### Computed values for zinc-doped crystals: change in volume per atom, gap between filled and empty levels and distance to the site's neighbours

The table lists the change in volume per atom, gap between filled and empty levels and distance to the site's neighbours of 6 zinc-doped crystals. The values were calculated with LDA in SIESTA 5.4.2.

```
crystal,crystal structure,defect,change in volume (%),gap between filled and empty levels (eV),mean distance to neighbours (Å)
CdAs2,I4_122,"Zn-doped, cell of 24 atoms",-1.972,0.30,2.5366
CdP2,Pna2_1,"Zn-doped, cell of 24 atoms",-1.861,1.32,2.3991
AlIn3P4,R3m,"Zn-doped, cell of 32 atoms",-0.489,0.00,2.3907
Mg4GeSnO8,P3m1,"Zn-doped, cell of 28 atoms",-0.351,2.29,2.1860
GaIn3N4,P-43m,"Zn-doped, cell of 32 atoms",0.204,0.00,2.0266
Ba2AlSbO6,Fm-3m,"Zn-doped, cell of 40 atoms",1.901,0.00,2.0324
```

Most crystals with a larger change in volume per atom show a smaller distance to the site's neighbours. Compare Zn-doped Ba2AlSbO6 and Zn-doped GaIn3N4. The change in volume per atom is 1.901 % for Zn-doped Ba2AlSbO6 and 0.204 % for Zn-doped GaIn3N4. The distance to the site's neighbours is 2.0324 Å for Zn-doped Ba2AlSbO6 and 2.0266 Å for Zn-doped GaIn3N4. So Zn-doped Ba2AlSbO6 has the larger change in volume per atom but the larger distance to the site's neighbours. Zn-doped Ba2AlSbO6 has the largest change in volume per atom in the table (1.901 %). The smallest belongs to Zn-doped CdAs2 (-1.972 %).